Listed here are the density of states near the Fermi level and substitution energy of 12 point defects in crystals that contain titanium. Each value was computed with PBE in Quantum ESPRESSO 7.5.

| crystal | crystal structure | defect | DOS within 0.4 eV of the Fermi level (states/eV per atom) | substitution energy (eV) |
|---|---|---|---|---|
| Ti3SiC2 | P6_3/mmc | In-doped, cell of 48 atoms | 0.3 | 0.9 |
| TiSi2 | Fddd | Ta-doped, cell of 36 atoms | 0.3 | 0.2 |
| Ti4CN3 | P4/mmm | O-doped, cell of 32 atoms | 0.4 | -1.8 |
| Hf2TiN3 | I4/mmm | Sn-doped, cell of 30 atoms | 0.4 | 6.5 |
| HfTi3N4 | R-3m | W-doped, cell of 32 atoms | 0.4 | 3.4 |
| ZrTiN2 | R-3m | O-doped, cell of 28 atoms | 0.4 | -1.7 |
| TiTaSi2 | Immm | Ge-doped, cell of 32 atoms | 0.5 | 0.3 |
| TiMoC | P3m1 | N-doped, cell of 27 atoms | 0.6 | -1.3 |
| Ti4AlCdC2 | P-6m2 | Zn-doped, cell of 32 atoms | 0.6 | 0.7 |
| Ti2N | I4_1/amd | H-doped, cell of 30 atoms | 0.6 | 3.7 |
| Ti2Ga | P6_3/mmc | Sn-doped, cell of 36 atoms | 1.1 | 0.3 |
| Ti | fcc | Zn-doped, cell of 27 atoms | 1.6 | -0.5 |

Sn-doped Hf2TiN3 has the highest substitution energy in the table, 6.5 eV. O-doped Ti4CN3 has the lowest substitution energy, -1.8 eV. No clear link between substitution energy and density of states near the Fermi level appears in these data. All defects here are neutral. The energies refer to exchange of atoms with the pure elements.